Calculated formation energy, density and mean nearest-neighbour distance for crystals of space group R3m

Here are calculated formation energy, density and mean nearest-neighbour distance for 10 crystals of space group R3m. The calculations were done with MACE-MPA-0 in MACE. I took the mean atomic mass straight from the formula, not from the calculations.

| crystal | formation energy (eV/atom) | density (g/cm³) | mean atomic mass (u) | mean nearest-neighbour distance (Å) |
|---|---|---|---|---|
| SrTiO3 | -3.30 | 4.92 | 36.70 | 2.0522 |
| SrTiSnPbO6 | -2.41 | 7.03 | 55.74 | 2.1305 |
| TiNbCN | -1.08 | 6.63 | 41.70 | 2.1587 |
| TiCrCN | -0.78 | 5.97 | 31.47 | 2.0155 |
| TaWCN | -0.47 | 15.20 | 97.70 | 2.1449 |
| Co2Ni2IrSi10 | -0.44 | 5.75 | 47.22 | 2.3295 |
| SrZrAg2Sn2 | -0.29 | 6.73 | 105.33 | 2.8634 |
| Hg3PbS4 | -0.18 | 6.66 | 117.15 | 2.6319 |
| Co3PtRh | 0.06 | 12.18 | 94.96 | 2.5263 |
| InBiSbAs | 0.06 | 7.63 | 130.12 | 2.9840 |

Sorting by mean atomic mass puts the crystals roughly, but not exactly, in order of rising density. One exception is Hg3PbS4: its mean atomic mass is higher than that of Co3PtRh (117.15 u against 94.96 u), yet its density is lower (6.66 g/cm³ against 12.18 g/cm³). I would have expected Hg3PbS4 to be denser than Co3PtRh, given its heavier atoms. Its volume per atom is larger, though (29.19 Å³ against 12.94 Å³), and with density equal to mean atomic mass over volume per atom, that explains the result. A further case is InBiSbAs compared with TaWCN. Its mean atomic mass is higher (130.12 u versus 97.70 u), and still the density comes out lower for InBiSbAs, at 7.63 g/cm³ against 15.20 g/cm³ for TaWCN. InBiSbAs is less dense than TaWCN even though its atoms are heavier. The reason is that they take up more room, with a volume per atom of 28.31 Å³ against 10.67 Å³. Density is mean atomic mass over volume per atom, so the larger volume outweighs the extra mass.